### Computed work function and maximum atomic spin moment of films with (11-20) faces

I ran LDA calculations in VASP for 6 films with (11-20) faces, and the table gives the resulting work function and maximum atomic spin moment. The crystal structures had been relaxed with PBEsol before these calculations.

| crystal | crystal structure | film | work function (eV) | max. spin moment of an atom (μB) |
|---|---|---|---|---|
| Co3Si2(11-20) | P-6m2 | 7.5 Å | 5.2 | 0.585 |
| Ni(11-20) | hcp | 6.1 Å | 5.0 | 0.711 |
| CoPt(11-20) | WC type | 5.4 Å | 5.3 | 1.926 |
| CrPtTe2(11-20) | P-3m1 | 6.2 Å | 4.8 | 3.050 |
| TiCrSe2(11-20) | P-3m1 | 3.6 Å | 4.6 | 3.152 |
| CrTe(11-20) | NiAs type | 6.1 Å | 4.5 | 3.306 |

The maximum atomic spin moment and the work function broadly move in opposite directions. Crystals with a larger maximum atomic spin moment mostly have a smaller work function. Compare CoPt(11-20) with Co3Si2(11-20). The maximum atomic spin moment is 1.926 μB for CoPt(11-20) and 0.585 μB for Co3Si2(11-20), so it is larger for CoPt(11-20), yet the work function of CoPt(11-20), 5.3 eV, is larger than the 5.2 eV of Co3Si2(11-20). At the upper end of the maximum atomic spin moment values is CrTe(11-20) with 3.306 μB. At the lower end is Co3Si2(11-20) with 0.585 μB. For the 3 crystals that contain chromium, the maximum atomic spin moment averages 3.169 μB. The remaining crystals average 1.074 μB.